**Computed effective hole mass, band gap and effective electron mass for crystals that contain phosphorus**

The table below collects the effective hole mass, band gap and effective electron mass for 10 crystals that contain phosphorus, computed with MS2 in GPAW. For the structures, we used ones already relaxed with PBE, a separate method from the one used here. As for the mean atomic mass, that's read straight off the formula rather than computed.

```
crystal          hole mass (mₑ)  mean atomic mass (u)  band gap (eV)  electron mass (mₑ)
B2PN (R3m)                0.329                    17          0.733               0.403
Al4As3P (Amm2)            0.298                    45          1.689               0.314
Al8As7P (Pm)              0.290                    48          1.755               0.324
Al3SbAsP (P3m1)           0.285                    51          0.908               0.349
B3SbAsP (P3m1)            0.273                    43          0.750               0.326
Al3InAs2P2 (Pm)           0.256                    51          1.323               0.336
AlGa6As5P2 (Cm)           0.165                    63          1.218               0.076
AlIn2As2P (Cm)            0.155                    73          0.895               0.069
Ga4As3P (Amm2)            0.128                    67          0.913               0.057
Ga8As7P (Pm)              0.110                    70          0.763               0.046
```

Of all the crystals here, Al8As7P gives the largest band gap, 1.755 eV, and B2PN the smallest band gap, 0.733 eV. As for band gap and effective hole mass, I can't see a clear link between them in these numbers. Similar band gap doesn't mean similar effective hole mass, as Al3SbAsP (0.908 eV) and AlIn2As2P (0.895 eV) show with an effective hole mass of 0.285 mₑ and 0.155 mₑ respectively. On average, the 6 crystals that contain aluminium come to a band gap of 1.298 eV, while the remaining crystals average 0.790 eV. Whether all of these crystals can be made is not something these calculations show, and some are known only on paper.